Listed here are 14 films that contain silicon together with their work function and mean nearest-neighbour distance, each obtained from a PBEsol calculation in VASP.

<table>
<tr><th>crystal</th><th>crystal structure</th><th>film</th><th>work function (eV)</th><th>mean nearest-neighbour distance (Å)</th></tr>
<tr><td>Si3GeC2(010)</td><td>Cc</td><td>15.1 Å</td><td>4.9</td><td>1.96</td></tr>
<tr><td>CoNiSiGe(010)</td><td>P2_1/m</td><td>6.5 Å</td><td>4.7</td><td>2.24</td></tr>
<tr><td>CoRuSiGe(001)</td><td>P2_1</td><td>4.7 Å</td><td>4.8</td><td>2.32</td></tr>
<tr><td>NiIrRuSi6(100)</td><td>Imm2</td><td>5.8 Å</td><td>4.8</td><td>2.34</td></tr>
<tr><td>VNi2RuSi4(110)</td><td>–</td><td>8 Å, V at the surface</td><td>4.5</td><td>2.40</td></tr>
<tr><td>Al6Ni5Si4(100)</td><td>–</td><td>8 Å, Si at the surface</td><td>4.6</td><td>2.43</td></tr>
<tr><td>Cu3Ag3Si2(100)</td><td>–</td><td>7 Å, Ag at the surface</td><td>4.7</td><td>2.48</td></tr>
<tr><td>TaVSi4(0001)</td><td>–</td><td>8 Å, Ta at the surface</td><td>3.9</td><td>2.50</td></tr>
<tr><td>ZrPtSi(001)</td><td>Pnma</td><td>7.5 Å</td><td>4.0</td><td>2.55</td></tr>
<tr><td>WSi2(001)</td><td>I4/mmm</td><td>11.7 Å</td><td>4.5</td><td>2.56</td></tr>
<tr><td>CaSi2(10-11)</td><td>R-3m</td><td>16.1 Å</td><td>3.9</td><td>2.58</td></tr>
<tr><td>NdAu2Si2(100)</td><td>I4/mmm</td><td>4.3 Å</td><td>4.2</td><td>2.61</td></tr>
<tr><td>TiSi(100)</td><td>Cmmm</td><td>9.1 Å</td><td>4.0</td><td>2.62</td></tr>
<tr><td>Mg6SiGe2(001)</td><td>Immm</td><td>6.7 Å</td><td>4.2</td><td>2.72</td></tr>
</table>

At 2.72 Å, the mean nearest-neighbour distance of Mg6SiGe2(001) is the largest listed, whereas that of Si3GeC2(010), at 1.96 Å, is the smallest. There is a broad tendency for the work function to move opposite to the mean nearest-neighbour distance, so that a larger mean nearest-neighbour distance mostly comes with a smaller work function.

Not every pair follows it, however. For NdAu2Si2(100) the mean nearest-neighbour distance is 2.61 Å and for TaVSi4(0001) it is 2.50 Å, so NdAu2Si2(100) has the larger mean nearest-neighbour distance, but its work function of 4.2 eV is larger than the 3.9 eV found for TaVSi4(0001). Mg6SiGe2(001) is also an exception when set beside CaSi2(10-11), because its mean nearest-neighbour distance of 2.72 Å is larger than the 2.58 Å of CaSi2(10-11) while its work function of 4.2 eV is larger than the 3.9 eV of CaSi2(10-11).